Table of maximum shift of a host atom and gap between filled and empty levels: silicon interstitials

Here we compare 15 silicon interstitials by their maximum shift of a host atom and gap between filled and empty levels. The values are not measured but calculated, with PBEsol in VASP 6.6.1.

\begin{tabular}{lrrrr}
\hline
crystal & crystal structure & defect & max. shift of a host atom (Å) & gap between filled and empty levels (eV) \\
\hline
Si5Ge6Sn & Pmm2 & Si interstitial, cell of 25 atoms & 0.2 & 0.000 \\
Si2Sn & P3m1 & Si interstitial, cell of 25 atoms & 2.0 & 0.000 \\
Si & diamond & Si interstitial, cell of 55 atoms & 0.1 & 0.000 \\
Si2Ge4SnPb & I-4 & Si interstitial, cell of 33 atoms & 0.2 & 0.000 \\
Si7Ge & P3m1 & Si interstitial, cell of 33 atoms & 0.2 & 0.000 \\
Si13Sn & R3m & Si interstitial, cell of 43 atoms & 1.3 & 0.000 \\
SiSn & P3m1 & Si interstitial, cell of 25 atoms & 1.5 & 0.000 \\
Si5Ge2 & Imm2 & Si interstitial, cell of 29 atoms & 1.5 & 0.000 \\
ZnCdSiO4 & I2\_12\_12\_1 & Si interstitial, cell of 29 atoms & 1.3 & 0.820 \\
MgAg2SiS4 & I-4 & Si interstitial, cell of 33 atoms & 1.6 & 1.010 \\
Si3Ge3N8 & R3 & Si interstitial, cell of 29 atoms & 1.4 & 1.364 \\
MgSiN2 & Pna2\_1 & Si interstitial, cell of 33 atoms & 0.9 & 1.421 \\
Si3SnO8 & C2 & Si interstitial, cell of 25 atoms & 1.4 & 1.945 \\
HfSi3O8 & C2 & Si interstitial, cell of 25 atoms & 1.1 & 2.168 \\
SiO2 & C2 & Si interstitial, cell of 25 atoms & 1.5 & 2.870 \\
\hline
\end{tabular}

There is no obvious connection here between maximum shift of a host atom and gap between filled and empty levels. If we separate the 5 crystals that contain germanium from the rest, we find a mean maximum shift of a host atom of 0.7 Å for them and of 1.3 Å for the others.